**Maximum zone-centre phonon frequency without LO shift, formation energy and density of states near the Fermi level across crystals of four elements**

Here we have 8 crystals of four elements, and for each one the table lists the maximum zone-centre phonon frequency without LO shift, formation energy and density of states near the Fermi level, all calculated with LDA in CP2K.

```
crystal            max. phonon at Γ, no LO shift (cm⁻¹)  formation energy (eV/atom)  DOS within 0.2 eV of the Fermi level (states/eV per atom)
CdHgTeSe (P4/mmm)                                154.75                      −0.216                                                      0.373
CsKCa2Sb2 (Pmmm)                                 192.20                      −0.614                                                      0.299
CsKCa2As2 (Pmmm)                                 214.64                      −0.676                                                      0.318
Ga2InBi2P (I-4m2)                                293.22                      −0.008                                                      0.123
AlIn2AsN2 (Imm2)                                 669.19                      −0.419                                                      0.034
InBAsP (P3m1)                                    705.46                       0.146                                                      0.079
SiGePbC (P3m1)                                   709.93                       0.615                                                      0.080
GaBAsP (R3m)                                     726.41                       0.006                                                      0.065
```

Of all the crystals here, SiGePbC gives the highest formation energy, 0.615 eV/atom, and CsKCa2As2 the lowest formation energy, −0.676 eV/atom. Broadly, crystals with a higher maximum zone-centre phonon frequency without LO shift also have a higher formation energy, though not every pair follows this. One exception is CsKCa2As2 against CdHgTeSe: CsKCa2As2 has the higher maximum zone-centre phonon frequency without LO shift (214.64 cm⁻¹ against 154.75 cm⁻¹), yet its formation energy is lower, −0.676 eV/atom against −0.216 eV/atom.